### Sulfur vacancies in crystals that contain sulfur and their calculated maximum gap near the Fermi level and maximum shift of a host atom

This table reports calculated maximum gap near the Fermi level and maximum shift of a host atom for 21 sulfur vacancies in crystals that contain sulfur. The calculations used PBE in VASP.

| crystal | crystal structure | defect | max. gap near the Fermi level (eV) | max. shift of a host atom (Å) |
|---|---|---|---|---|
| HfSnS4 | Imma | S vacancy (next to 1 Hf and 2 Sn), cell of 23 atoms | 0.29 | 0.478 |
| Mg3CdS4 | Pm-3m | S vacancy (next to 6 Mg), cell of 31 atoms | 0.31 | 0.019 |
| Cd6Te2SeS3 | P3m1 | S vacancy (site 1 of 3), cell of 35 atoms | 0.32 | 0.857 |
| Sb4Te3S3 | – | S vacancy (3-fold site), sheet, cell of 19 atoms | 0.35 | 0.250 |
| BiSb3Te3S3 | – | S vacancy (next to 1 Bi and 2 Sb), sheet, cell of 19 atoms | 0.43 | 0.139 |
| Bi2Sb2Te2SeS3 | – | S vacancy (site 1 of 3), sheet, cell of 19 atoms | 0.51 | 0.267 |
| TlBiS2 | R-3m | S vacancy, cell of 27 atoms | 0.64 | 0.131 |
| Cd2HgS3 | P3m1 | S vacancy (next to 4 Cd), −1% biaxial strain in the (0001) plane, cell of 23 atoms | 0.72 | 0.696 |
| Cd5Se2S3 | R3m | S vacancy (site 1 of 3), cell of 29 atoms | 0.78 | 0.729 |
| Zn3CS | R32 | S vacancy, cell of 29 atoms | 1.00 | 0.328 |
| Zn3SeS2 | Cm | S vacancy (site 1 of 2), +1.2% biaxial strain in the (11-20) plane, cell of 23 atoms | 1.18 | 0.664 |
| WSeS | – | S vacancy (site 2 of 3), sheet, cell of 26 atoms | 1.18 | 0.091 |
| MgS | rock salt | S vacancy, cell of 31 atoms | 1.26 | 0.070 |
| Sr2SeS | P4/nmm | S vacancy (site 1 of 2), cell of 31 atoms | 1.27 | 0.031 |
| HfS2 | – | S vacancy, sheet, cell of 35 atoms | 1.47 | 0.394 |
| Na2S | antifluorite | S vacancy, cell of 47 atoms | 1.63 | 0.038 |
| MgCdSeS | R3m | S vacancy, cell of 27 atoms | 1.65 | 0.492 |
| NaLuS2 | R-3m | S vacancy, cell of 27 atoms | 1.77 | 0.077 |
| Zn2SeS | P-4m2 | S vacancy, cell of 31 atoms | 1.77 | 0.653 |
| Mg2Zn3S5 | R3m | S vacancy (site 1 of 5), cell of 29 atoms | 1.86 | 0.535 |
| Si2TeS3 | C2 | S vacancy (site 1 of 2), cell of 35 atoms | 1.94 | 0.593 |

Within the present data, the maximum shift of a host atom gives no clear indication of the maximum gap near the Fermi level. The S vacancy in Cd6Te2SeS3 has the largest maximum shift of a host atom in the table (0.857 Å), and the S vacancy in Mg3CdS4 the smallest maximum shift of a host atom (0.019 Å).